### Computed mean nearest-neighbour distance, formation energy and band gap of crystals that contain strontium

I calculated mean nearest-neighbour distance, formation energy and band gap for 9 crystals that contain strontium with PBE+D3, using VASP 6.6.1. The results are collected in the table below. The mean atomic mass is given by the formula and was not part of the calculations.

| crystal | structure | mean nearest-neighbour distance (Å) | formation energy (eV/atom) | band gap (eV) | mean atomic mass (u) |
|---|---|---|---|---|---|
| Sr2CdP2 | Ibam | 2.82 | −0.88 | 1.01 | 69.92 |
| Sr2ZnP2 | Ibam | 2.72 | −0.97 | 0.75 | 60.51 |
| Sr2HgP2 | Ibam | 2.84 | −0.77 | 0.45 | 87.56 |
| SrPbAsBr | Pmm2 | 2.87 | −0.88 | 0.28 | 112.41 |
| Sr3Cd | Fm-3m | 3.74 | −0.03 | 0.00 | 93.82 |
| Sr3Hg | Fm-3m | 3.70 | −0.06 | 0.00 | 115.86 |
| SrLa2Cu2O6 | I4/mmm | 2.12 | −2.32 | 0.00 | 53.50 |
| Sr6SnPbO2 | P4/mmm | 2.78 | −1.55 | 0.00 | 88.36 |
| Sr3In | Fm-3m | 3.72 | −0.20 | 0.00 | 94.42 |

Crystals with a higher formation energy mostly have a larger mean nearest-neighbour distance as well. This does not hold for Sr2ZnP2 and Sr6SnPbO2. Although Sr2ZnP2 has the higher formation energy (−0.97 eV/atom against −1.55 eV/atom), its mean nearest-neighbour distance of 2.72 Å is smaller than that of Sr6SnPbO2, 2.78 Å.